# Crystals that contain niobium, calculated density of states near the Fermi level and maximum zone-centre phonon frequency without LO shift

The table lists the density of states near the Fermi level and maximum zone-centre phonon frequency without LO shift of 18 crystals that contain niobium, calculated with r2SCAN in the unnamed plane-wave code.

```
crystal   structure  DOS within 0.2 eV of the Fermi level (states/eV per atom)  max. phonon at Γ, no LO shift (cm⁻¹)
NbSi3C4        P3m1                                                       0.39                                 854.3
NbGeO4         Cmmm                                                       0.22                                 789.9
Ta2NbCN2       Amm2                                                       0.22                                 763.3
NbWCN          Pmm2                                                       0.10                                 664.1
ZrNbN2        P-6m2                                                       0.38                                 643.4
TiNbMoC2        R3m                                                       0.32                                 627.4
HfNbC2     I4_1/amd                                                       0.26                                 616.1
TaNbN          P3m1                                                       0.41                                 543.0
NbN         WC type                                                       0.08                                 533.8
ZrNbN2       P4/mmm                                                       0.44                                 516.2
NbMoSi         P3m1                                                       0.60                                 427.6
HfNbSi         P3m1                                                       0.58                                 408.9
TiNbSi         P3m1                                                       0.66                                 408.7
NbAl6W       P4/mmm                                                       0.39                                 379.3
TiNbCo6       P-6m2                                                       0.82                                 310.1
TiNbGe         P3m1                                                       0.72                                 275.1
NbMo3          Cmmm                                                       0.47                                 258.8
NbCo2Ru      P4/mmm                                                       0.90                                 237.2
```

Across the table, the density of states near the Fermi level generally falls as the maximum zone-centre phonon frequency without LO shift rises. The tendency does not hold for NbSi3C4 and NbN. Although NbSi3C4 has the higher maximum zone-centre phonon frequency without LO shift, 854.3 cm⁻¹ compared with 533.8 cm⁻¹, its density of states near the Fermi level of 0.39 states/eV per atom is higher than the 0.08 states/eV per atom of NbN. NbCo2Ru shows the highest density of states near the Fermi level, 0.90 states/eV per atom, while NbN shows the lowest density of states near the Fermi level, 0.08 states/eV per atom. Although TaNbN and NbN differ little in maximum zone-centre phonon frequency without LO shift, with 543.0 cm⁻¹ and 533.8 cm⁻¹, the density of states near the Fermi level is 0.41 states/eV per atom for TaNbN and 0.08 states/eV per atom for NbN. Some of these crystals exist only on paper, and calculations of this type do not tell whether all of them can be made.